Table of net spin moment per atom and density of states near the Fermi level for crystals that contain oxygen

For 6 crystals that contain oxygen I calculated the net spin moment per atom and density of states near the Fermi level with TPSS in VASP 6.6.1. The results are in the table that follows. The geometries come from an earlier relaxation with PBEsol. I derived the mean atomic mass from each formula. It is not an output of the calculations.

```
crystal    structure  mean atomic mass (u)  net moment per atom (μB)  DOS within 0.2 eV of the Fermi level (states/eV per atom)
Lu2AlFeO6       I4/m                 52.88                     0.100                                                        0.4
CoHgO2           R3m                 72.88                     0.251                                                        0.3
ZrRuPb2O6       I4mm                 70.27                     0.200                                                        0.3
MoTeO4          Cmmm                 47.92                     0.334                                                        0.2
MnInO3      P6_3/mmc                 43.55                     0.781                                                        0.2
MnZnO2          P3m1                 38.08                     1.241                                                        0.1
```

I find the largest net spin moment per atom for MnZnO2, 1.241 μB, and the smallest net spin moment per atom for Lu2AlFeO6, 0.100 μB. Density of states near the Fermi level and net spin moment per atom broadly move in opposite directions. Most crystals with a higher density of states near the Fermi level have a smaller net spin moment per atom.